The data set covers 7 crystals that contain indium. Their minimum direct gaps are computed values, from r2SCAN+rVV10 calculations run in VASP 6.6.1. Geometry relaxation was done separately with PBEsol, and the resulting structures were used as they stood. Unlike the other columns, the mean atomic mass comes straight from the composition and involves no calculation of the crystal.

```
crystal,minimum direct gap (eV),mean atomic mass (u)
InTe (C2/m),0.442,121
AlGaInSb3 (P3m1),0.243,96
AlIn3As4 (I-42m),0.686,84
In5As2P3 (Cm),0.649,82
In2O3 (Ia-3),1.625,56
ScInO3 (R3c),3.441,42
VInO4 (I4_1/amd),3.002,38
```

ScInO3 has the largest minimum direct gap of all entries, at 3.441 eV. At the other end is AlGaInSb3, with 0.243 eV. Crystals with a larger minimum direct gap generally have a lower mean atomic mass, although the pattern is not without exceptions. One counter-example is InTe, whose minimum direct gap of 0.442 eV is larger than the 0.243 eV of AlGaInSb3. Even so, its mean atomic mass is higher, at 121 u compared with 96 u. Taking only the 3 crystals that contain oxygen, the mean minimum direct gap comes to 2.689 eV. The other crystals give a mean of 0.505 eV.